Overview of the calculated density of states near the Fermi level and defect formation energy of selenium interstitials

Listed below are the density of states near the Fermi level and defect formation energy of 6 selenium interstitials, as calculated with r2SCAN+D3(BJ) using VASP 6.6.1.

| crystal | crystal structure | defect | DOS within 0.4 eV of the Fermi level (states/eV per atom) | defect formation energy (eV) |
|---|---|---|---|---|
| TiSe2 | P6_3mc | Se interstitial, cell of 25 atoms | 0.45 | 4.406 |
| NbSe2 | P6_3/mmc | Se interstitial, cell of 25 atoms | 0.46 | 3.225 |
| NbWSe4 | P-6m2 | Se interstitial, cell of 55 atoms | 0.26 | 2.223 |
| ZrTaSnSe6 | P3m1 | Se interstitial, cell of 37 atoms | 0.26 | 2.061 |
| Hf2TiSe6 | C2/m | Se interstitial, cell of 28 atoms | 0.07 | 1.592 |
| PtSeS | P3m1 | Se interstitial, cell of 37 atoms | 0.17 | 1.510 |

With 0.46 states/eV per atom, the Se interstitial in NbSe2 has the highest density of states near the Fermi level of all crystals in the table, whereas the density of states near the Fermi level of the Se interstitial in Hf2TiSe6 is lowest, at 0.07 states/eV per atom. In general, a higher density of states near the Fermi level is accompanied by a higher defect formation energy. An exception to this trend is the Se interstitial in NbSe2: its density of states near the Fermi level is higher than that of the Se interstitial in TiSe2 (0.46 states/eV per atom vs 0.45 states/eV per atom), yet its defect formation energy is lower (3.225 eV vs 4.406 eV). Defect energies are reported for neutral defects, with atoms exchanged with the pure elements.